Crystals that contain titanium: volume per atom, maximum atomic spin moment and density

With VASP, the volume per atom, maximum atomic spin moment and density were computed at the LAK level for 8 crystals that contain titanium, which are collected in the following table.

```
crystal           structure  volume per atom (Å³)  max. spin moment of an atom (μB)  density (g/cm³)
TiCrCN                   Cm                   9.7                             2.580            5.380
TiCrCN               P4/mmm                   9.8                             2.708            5.316
HfTi4CrN6              P3m1                  10.1                             2.675            6.959
TiMnO3                  R-3                  11.1                             4.475            4.522
TiCrSiC3               P3m1                  11.9                             2.303            3.812
TiClF3     cubic perovskite                  12.6                             0.437            3.694
TiCuMo         half-Heusler                  18.9                             1.699            6.058
TiInF4                P-43m                  22.1                             0.900            2.993
```

At the upper end of the range of maximum atomic spin moment lies TiMnO3 with 4.475 μB. At the lower end lies TiClF3 with 0.437 μB. For most crystals in the table, a larger volume per atom is accompanied by a smaller maximum atomic spin moment. An exception to this tendency is TiMnO3: its volume per atom is larger than that of TiCrCN (Cm) (11.1 Å³ against 9.7 Å³), yet its maximum atomic spin moment is larger (4.475 μB against 2.580 μB).